Calculated here with PBEsol in Quantum ESPRESSO: refractive index, longitudinal speed of sound and estimated Vickers hardness of 7 crystals that contain arsenic, one row per crystal.

```
crystal  structure  long-wavelength refractive index  longitudinal speed of sound (km/s)  estimated Vickers hardness (GPa)
B3SbAs2       P3m1                             3.242                                6.94                              16.4
Al4As3P         Cm                             3.047                                6.15                               6.0
Al3As2P       Imm2                             3.030                                6.35                               6.3
Al4As3P      P-4m2                             3.029                                6.20                               6.2
Al2AsP         R3m                             2.989                                6.66                               6.4
Al4AsP3      P-4m2                             2.943                                7.23                               6.7
Al4AsP3       Amm2                             2.938                                7.22                               6.7
```

Of all entries, Al4AsP3 (P-4m2) comes out with the highest longitudinal speed of sound (7.23 km/s) and Al4As3P (Cm) with the lowest longitudinal speed of sound (6.15 km/s). Crystals with a higher estimated Vickers hardness tend to have a higher longitudinal speed of sound as well, though not in every case. Not every pair follows the tendency. The estimated Vickers hardness of B3SbAs2 is higher than that of Al4AsP3 (P-4m2) (16.4 GPa versus 6.7 GPa), while its longitudinal speed of sound of 6.94 km/s is lower than the 7.23 km/s of Al4AsP3 (P-4m2).